## Density and minimum direct gap calculated for crystals of space group P-6m2

The table below lists the density and minimum direct gap of 7 crystals of space group P-6m2. All values were calculated with GFN1-xTB in tblite.

```
crystal,density (g/cm³),minimum direct gap (eV)
BAs,4.1,0.5
HfW3S8,7.5,0.5
ZrW3S8,6.9,0.5
BP,2.2,0.7
W3MoS8,7.3,1.1
WMoSe4,8.5,1.3
BN,2.2,4.0
```

A mean density of 2.8 g/cm³ is found for the 3 crystals that contain boron, and one of 7.5 g/cm³ for all the others. From these values, no clear connection between density and minimum direct gap can be drawn.